For 9 films that contain nitrogen we compute the band gap, ionisation energy, surface energy and electron affinity with PBEsol in GPAW. The table gives the values.

| crystal | crystal structure | film | band gap (eV) | ionisation energy (eV) | surface energy (J/m²) | electron affinity (eV) |
|---|---|---|---|---|---|---|
| BaHfN2(11-20) | R3m | 9.1 Å | 0.4 | 2.9 | 0.79 | 2.5 |
| Sc5AlN6(10-10) | P31m | 5.4 Å | 1.0 | 3.1 | 1.56 | 2.1 |
| YAl2N3(110) | Cmc2_1 | 10.0 Å | 2.1 | 3.8 | 1.75 | 1.7 |
| Y2AlInN4(11-20) | P3m1 | 5.4 Å | 0.9 | 3.9 | 1.23 | 2.9 |
| Sc2Al3InN6(10-10) | P31m | 14.8 Å | 2.1 | 4.3 | 1.47 | 2.2 |
| AlBN2(010) | Cm | 5.3 Å | 2.0 | 5.1 | 1.93 | 3.1 |
| ZnGeN2(11-20) | P3m1 | 4.8 Å | 0.6 | 5.6 | 1.44 | 5.1 |
| BN(110) | zinc blende | 10.2 Å | 2.4 | 6.7 | 3.16 | 4.3 |
| NbNO(001) | P2_1/c | 10.2 Å | 1.6 | 6.9 | 1.63 | 5.3 |

Crystals with a larger band gap mostly have a higher surface energy as well. Sc2Al3InN6(10-10) departs from this tendency. Its band gap is larger than that of NbNO(001) (2.1 eV against 1.6 eV), but its surface energy is lower (1.47 J/m² against 1.63 J/m²). BN(110) gives the largest band gap, 2.4 eV. At the other end, BaHfN2(11-20) gives 0.4 eV.